### Band gap, electron affinity and ionisation energy of sheets that contain selenium

For 12 sheets that contain selenium, the band gap, electron affinity and ionisation energy were calculated with PBEsol in Quantum ESPRESSO and are given in the table. The crystal structures were relaxed with PBE before these calculations.

| crystal | band gap (eV) | electron affinity (eV) | ionisation energy (eV) |
|---|---|---|---|
| WSe2 | 1.5 | 3.614 | 5.155 |
| MoSe2 | 1.5 | 3.929 | 5.382 |
| WMoSe2S2 | 1.6 | 3.945 | 5.518 |
| Mo3Se2S4 | 1.6 | 4.153 | 5.741 |
| InCuSe2 | 0.9 | 4.325 | 5.266 |
| Hf3TeSe5 | 0.2 | 4.944 | 5.158 |
| Hf4PtSe2S8 | 1.0 | 4.993 | 5.958 |
| ZrHfTe2Se2 | 0.0 | 5.057 | 5.076 |
| GeSn2Se6 | 0.4 | 5.487 | 5.933 |
| TiSe2 | 0.5 | 5.693 | 6.213 |
| TiSeS | 0.3 | 5.842 | 6.096 |
| Ti2SeS3 | 0.4 | 5.943 | 6.362 |

The electron affinity ranges from 3.614 eV for WSe2 to 5.943 eV for Ti2SeS3. Where the band gap is larger, the electron affinity is usually smaller. This does not hold for TiSe2 and Hf3TeSe5. The band gap of TiSe2 is larger, 0.5 eV against 0.2 eV, while its electron affinity is larger, 5.693 eV against 4.944 eV. The 3 crystals that contain titanium have a mean electron affinity of 5.826 eV, the others one of 4.494 eV.